**Calculated mean nearest-neighbour distance and density for crystals that contain tin**

We calculate the mean nearest-neighbour distance and density of 12 crystals that contain tin with PBEsol, running VASP, and collect the results in this table. The formula alone fixes the mean atomic mass, so this column is not a calculated result.

| crystal | structure | mean nearest-neighbour distance (Å) | mean atomic mass (u) | density (g/cm³) |
|---|---|---|---|---|
| SnSiO4 | P-3m1 | 1.73 | 35 | 2.7 |
| Ba3NbSn2O9 | P-3m1 | 2.21 | 59 | 6.8 |
| Si22SnC | Amm2 | 2.26 | 31 | 2.7 |
| MnCr3GaSn | P4mm | 2.48 | 67 | 8.6 |
| MgZnSn2As4 | I-4 | 2.52 | 78 | 4.9 |
| Ni3Sn2Te2 | R-3m | 2.57 | 96 | 8.5 |
| SnP | zinc blende | 2.65 | 75 | 4.3 |
| Sn4Te3SeS4 | R3m | 2.69 | 89 | 5.4 |
| ZnSn4Te4Se | R3m | 2.98 | 113 | 6.6 |
| SrSn | Cmcm | 3.18 | 103 | 5.1 |
| In6Sn | C2/m | 3.20 | 115 | 7.4 |
| KSn | Cmcm | 3.26 | 79 | 3.3 |

At 3.26 Å, the mean nearest-neighbour distance of KSn is the largest in the table. SnSiO4 sits at the other end with 1.73 Å. A larger mean nearest-neighbour distance generally goes with a higher mean atomic mass in this table. KSn and ZnSn4Te4Se run against this tendency: KSn has the larger mean nearest-neighbour distance (3.26 Å against 2.98 Å), yet its mean atomic mass is lower (79 u against 113 u). The mean nearest-neighbour distance hardly separates In6Sn (3.20 Å) from KSn (3.26 Å), yet their mean atomic masses differ clearly, at 115 u and 79 u.